For 12 crystals of the CdI2 type, the table gives the elastic constant C44, shear modulus and mean nearest-neighbour distance as calculated with PBE+D3(BJ). The calculations were run in GPAW.

```json
[
  {"crystal": "ZrTe2", "C44 (GPa)": 25.4, "shear modulus (GPa)": 26.2, "mean nearest-neighbour distance (Å)": 2.881},
  {"crystal": "HfTe2", "C44 (GPa)": 23.4, "shear modulus (GPa)": 26.1, "mean nearest-neighbour distance (Å)": 2.869},
  {"crystal": "VI2", "C44 (GPa)": 8.5, "shear modulus (GPa)": 13.7, "mean nearest-neighbour distance (Å)": 2.818},
  {"crystal": "SnSe2", "C44 (GPa)": 11.1, "shear modulus (GPa)": 20.1, "mean nearest-neighbour distance (Å)": 2.727},
  {"crystal": "VBr2", "C44 (GPa)": 7.7, "shear modulus (GPa)": 13.9, "mean nearest-neighbour distance (Å)": 2.622},
  {"crystal": "TaSe2", "C44 (GPa)": 23.1, "shear modulus (GPa)": 37.2, "mean nearest-neighbour distance (Å)": 2.595},
  {"crystal": "SnS2", "C44 (GPa)": 11.5, "shear modulus (GPa)": 23.6, "mean nearest-neighbour distance (Å)": 2.580},
  {"crystal": "ZrS2", "C44 (GPa)": 13.2, "shear modulus (GPa)": 28.6, "mean nearest-neighbour distance (Å)": 2.554},
  {"crystal": "TaS2", "C44 (GPa)": 21.5, "shear modulus (GPa)": 41.0, "mean nearest-neighbour distance (Å)": 2.467},
  {"crystal": "NbS2", "C44 (GPa)": 24.7, "shear modulus (GPa)": 42.0, "mean nearest-neighbour distance (Å)": 2.467},
  {"crystal": "WS2", "C44 (GPa)": 19.5, "shear modulus (GPa)": 40.8, "mean nearest-neighbour distance (Å)": 2.421},
  {"crystal": "TiS2", "C44 (GPa)": 22.1, "shear modulus (GPa)": 36.7, "mean nearest-neighbour distance (Å)": 2.410}
]
```

As a rule, a higher shear modulus goes with a smaller mean nearest-neighbour distance in this table, with some exceptions. ZrTe2 and VBr2 go against this. The shear modulus of ZrTe2 is higher (26.2 GPa against 13.9 GPa), but its mean nearest-neighbour distance is larger than that of VBr2 (2.881 Å against 2.622 Å). The mean nearest-neighbour distance ranges from 2.410 Å for TiS2 to 2.881 Å for ZrTe2.